### The distance to the site's neighbours and change in volume per atom of point defects in crystals that contain cadmium

The table below holds the distance to the site's neighbours and change in volume per atom of 16 point defects in crystals that contain cadmium, obtained from PET-OMat-S calculations performed in UPET 0.3.1.

<table>
<tr><th>crystal</th><th>crystal structure</th><th>defect</th><th>mean distance to neighbours (Å)</th><th>change in volume (%)</th></tr>
<tr><td>AlCdBiTe</td><td>R3m</td><td>Br-doped, cell of 28 atoms</td><td>3.0514</td><td>1.5</td></tr>
<tr><td>Al5Cd2</td><td>I4/mmm</td><td>Li-doped, cell of 35 atoms</td><td>2.9594</td><td>-1.5</td></tr>
<tr><td>Cd2TeSe</td><td>Pmn2_1</td><td>25% Bi</td><td>2.8746</td><td>0.9</td></tr>
<tr><td>MgZnCd2Te4</td><td>I-4</td><td>25% Bi</td><td>2.8642</td><td>1.4</td></tr>
<tr><td>CdPd5Se</td><td>P4/mmm</td><td>20% Pt</td><td>2.8346</td><td>0.3</td></tr>
<tr><td>Li2CdPd</td><td>Heusler</td><td>Ga-doped, cell of 32 atoms</td><td>2.7434</td><td>1.0</td></tr>
<tr><td>MgCd4Se4S</td><td>Imm2</td><td>25% As</td><td>2.6940</td><td>-0.4</td></tr>
<tr><td>Cd3Hg2Te5</td><td>I-4m2</td><td>20% As</td><td>2.6738</td><td>-4.5</td></tr>
<tr><td>Zn2Cd2SeS3</td><td>Pm</td><td>16.7% Sb</td><td>2.6337</td><td>5.0</td></tr>
<tr><td>MgCdTe2</td><td>P3m1</td><td>S-doped, cell of 36 atoms</td><td>2.5989</td><td>-1.9</td></tr>
<tr><td>Cd5HgSeS5</td><td>P31m</td><td>6.67% As</td><td>2.5770</td><td>1.0</td></tr>
<tr><td>CdO</td><td>rock salt</td><td>P-doped, cell of 32 atoms</td><td>2.5525</td><td>3.3</td></tr>
<tr><td>Zn2CdSeS2</td><td>Cm</td><td>8.33% P</td><td>2.3731</td><td>0.7</td></tr>
<tr><td>Zn3Cd2S5</td><td>R3m</td><td>Cu-doped, cell of 30 atoms</td><td>2.3514</td><td>-0.5</td></tr>
<tr><td>CdHg2Te2Se</td><td>P3m1</td><td>N-doped, cell of 24 atoms</td><td>2.2487</td><td>-4.7</td></tr>
<tr><td>ZnCdO2</td><td>P3m1</td><td>Mn-doped, cell of 36 atoms</td><td>2.1143</td><td>0.7</td></tr>
</table>

The largest change in volume per atom belongs to Zn2Cd2SeS3 with 16.7% Sb (5.0 %), the smallest to N-doped CdHg2Te2Se (-4.7 %). The distance to the site's neighbours and the change in volume per atom show no clear relation in this table. The distance to the site's neighbours of MgCd4Se4S with 25% As, 2.6940 Å, is close to that of Cd3Hg2Te5 with 20% As, 2.6738 Å. Their changes in volume per atom, -0.4 % and -4.5 %, are not.